Calculated volume per atom and band gap of crystals of space group Cm that contain oxygen

We report here the volume per atom and band gap of 8 crystals of space group Cm that contain oxygen, as calculated at the PBE level in the unnamed plane-wave code. Unlike the other columns, the mean atomic mass is obtained from the formula rather than from the calculations. The band gaps obtained with PBE generally underestimate those found by experiment. The calculations say nothing about the synthesisability of these crystals, some of which have been proposed only on paper.

```
crystal      mean atomic mass (u)  volume per atom (Å³)  band gap (eV)
MgZnAl3InO8                  29.5                  10.8            2.6
ZnSiO3                       28.3                  11.0            0.8
ZnGeO3                       37.2                  11.4            0.0
HfCdO3                       67.8                  12.9            2.1
ZnCdCu2O4                    46.1                  13.1            0.0
ZnSnO3                       46.4                  13.2            0.0
HfTiO4                       48.4                  13.6            3.1
ZnSnBi2O6                    69.8                  15.0            1.7
```

A larger volume per atom is, on the whole, accompanied by a higher mean atomic mass. This tendency is not without exceptions. ZnSnO3 has a larger volume per atom than HfCdO3 (13.2 Å³ against 12.9 Å³), yet its mean atomic mass is lower (46.4 u against 67.8 u).

The largest volume per atom in the table is that of ZnSnBi2O6 (15.0 Å³), and the smallest is that of MgZnAl3InO8 (10.8 Å³). The series ZnSiO3 11.0 Å³, ZnGeO3 11.4 Å³, ZnSnO3 13.2 Å³ differs only in one element, taken successively down a group, and the volume per atom rises monotonically along it.